**Distance to the site's neighbours and change in volume per atom of point defects in crystals that contain tantalum**

This section looks at 12 point defects in crystals that contain tantalum. For each of them, the distance to the site's neighbours and change in volume per atom were calculated with PET-OMat-S, using UPET.

| crystal | crystal structure | defect | mean distance to neighbours (Å) | change in volume (%) |
|---|---|---|---|---|
| Ta2O5 | Pmmn | 6.25% Lu | 2.1773 | 0.9 |
| TiTaNb2C4 | P2/m | Sc-doped, cell of 32 atoms | 2.2604 | 0.4 |
| TaNbAsP | Imm2 | 11.1% Si | 2.5918 | 0.3 |
| TaVWN3 | P-6 | 16.7% Nb | 2.1612 | 0.1 |
| Ta3AlC2 | P6_3/mmc | 12.5% Zn | 2.9970 | 0.0 |
| LiTa2AgO6 | R3 | W-doped, cell of 40 atoms | 2.0080 | 0.0 |
| Ta3Au | Pm-3n | Pt-doped, cell of 32 atoms | 2.9010 | -0.4 |
| Ta | bcc | Pd-doped, cell of 32 atoms | 2.8616 | -0.5 |
| HfTa2C3 | P-3m1 | W-doped, cell of 24 atoms | 2.2358 | -0.6 |
| Ti2TaAl5 | P4/mmm | W-doped, cell of 32 atoms | 2.8017 | -0.6 |
| TaNbC2 | P-3m1 | Mo-doped, cell of 32 atoms | 2.1409 | -0.6 |
| Zr2TaC2N | I4/mmm | W-doped, cell of 30 atoms | 2.2454 | -1.4 |

Of the crystals in the table, Ta3AlC2 with 12.5% Zn has the largest distance to the site's neighbours, at 2.9970 Å, and W-doped LiTa2AgO6 has the smallest distance to the site's neighbours, at 2.0080 Å. Knowing the change in volume per atom of a crystal here does not say much about its distance to the site's neighbours.